**Results for crystals of space group Imm2 that contain nickel: density and lattice parameter a**

The 14 crystals of space group Imm2 that contain nickel in the table below were calculated with EAM in LAMMPS, and for each we give the density and lattice parameter a.

\begin{tabular}{lrr}
\hline
crystal & density (g/cm³) & a (Å) \\
\hline
Fe3CoNi3 & 8.50 & 2.497 \\
FeNiPd & 9.68 & 2.631 \\
CoNiPt & 14.43 & 2.592 \\
FeNiPt & 14.37 & 2.561 \\
Co3NiCu & 8.84 & 2.509 \\
CoNi2Pt2 & 15.18 & 2.609 \\
Fe2CoNi2 & 8.51 & 2.501 \\
Co2NiCu2 & 8.91 & 2.512 \\
Ni2PdPt2 & 15.33 & 2.662 \\
CoNiCu & 8.91 & 2.509 \\
Fe2Co2Ni & 8.49 & 2.504 \\
CoNi2Cu4 & 8.92 & 2.524 \\
Co2NiCu & 8.85 & 2.506 \\
NiPt & 16.66 & 3.711 \\
\hline
\end{tabular}

Crystals with a larger lattice parameter a tend to have a higher density as well, though not necessarily without exceptions. One exception is given by FeNiPd and CoNiPt: the lattice parameter a is larger for FeNiPd (2.631 Å) than for CoNiPt (2.592 Å), while the density is lower for FeNiPd (9.68 g/cm³) than for CoNiPt (14.43 g/cm³). The lattice parameter a is largest for NiPt (3.711 Å) and smallest for Fe3CoNi3 (2.497 Å). FeNiPt (2.561 Å) and CoNi2Cu4 (2.524 Å) match closely in lattice parameter a. Their density, however, is 14.37 g/cm³ and 8.92 g/cm³, respectively. The 10 crystals that contain cobalt have a mean lattice parameter a of 2.526 Å, compared with 2.891 Å for the rest.